Calculations with PBEsol in Quantum ESPRESSO were carried out for 13 crystals that contain bromine, and the resulting band gap and formation energy are collected below.

| crystal | band gap (eV) | formation energy (eV/atom) |
|---|---|---|
| Ni2BrN (P-6m2) | 0.00 | 0.416 |
| Cu2BrCl (Amm2) | 0.00 | -0.208 |
| Co2PBr (P-6m2) | 0.00 | -0.225 |
| KHgBr3 (cubic perovskite) | 0.00 | -1.045 |
| CdBr2 (fluorite) | 0.24 | -0.720 |
| Cu4Br3Cl (P-43m) | 0.45 | -0.341 |
| InCuBr4 (R-3m) | 0.53 | -0.528 |
| CsPbBrCl2 (P4/mmm) | 1.53 | -1.503 |
| Cs2Pb2Br3Cl3 (R-3m) | 1.62 | -1.484 |
| Li4BrN (R-3m) | 1.70 | -0.858 |
| Na4Br2O (I4/mmm) | 2.01 | -1.502 |
| Rb4Br3F (Pm-3m) | 3.99 | -1.978 |
| K4Br3F (Pm-3m) | 4.28 | -1.978 |

On the whole, the band gap is smaller where the formation energy is higher, although the tendency is not strict. One departure from this is found for Cu4Br3Cl compared with KHgBr3. The formation energy is higher for Cu4Br3Cl (-0.341 eV/atom against -1.045 eV/atom), but the band gap is larger (0.45 eV against 0.00 eV). Band gaps from PBEsol usually fall below the measured values.